## Calculated mean nearest-neighbour distance and ionisation energy of films with (010) faces

The following table gives calculated values for the mean nearest-neighbour distance and ionisation energy of 9 films with (010) faces. The calculations were carried out in GPAW 26.7.0 with PBEsol.

| crystal | crystal structure | film | mean nearest-neighbour distance (Å) | ionisation energy (eV) |
|---|---|---|---|---|
| AlIn2As3(010) | Imm2 | 12.6 Å | 2.520 | 5.0 |
| Pb6SeS5(010) | C2/m | 12.6 Å | 2.758 | 4.5 |
| InAlN2(010) | Pna2_1 | 6.6 Å | 1.902 | 5.6 |
| GeSnO4(010) | P2_1/c | 9.8 Å | 1.889 | 7.7 |
| Li2LuBiS4(010) | C2/m | 7.7 Å | 2.466 | 5.4 |
| AlIn2Sb2P(010) | Imm2 | 4.4 Å | 2.574 | 4.6 |
| TaVO5(010) | P2_1/m | 3.7 Å | 1.760 | 6.9 |
| Au2S3(010) | Fdd2 | 3.5 Å | 2.193 | 5.4 |
| ZrHfO4(010) | Pc | 5.0 Å | 1.997 | 7.2 |

The table suggests an inverse connection between mean nearest-neighbour distance and ionisation energy. Crystals with a larger mean nearest-neighbour distance usually show a lower ionisation energy. The tendency does not hold for every pair. Compare GeSnO4(010) and TaVO5(010): GeSnO4(010) has the larger mean nearest-neighbour distance (1.889 Å against 1.760 Å), while its ionisation energy is higher (7.7 eV against 6.9 eV).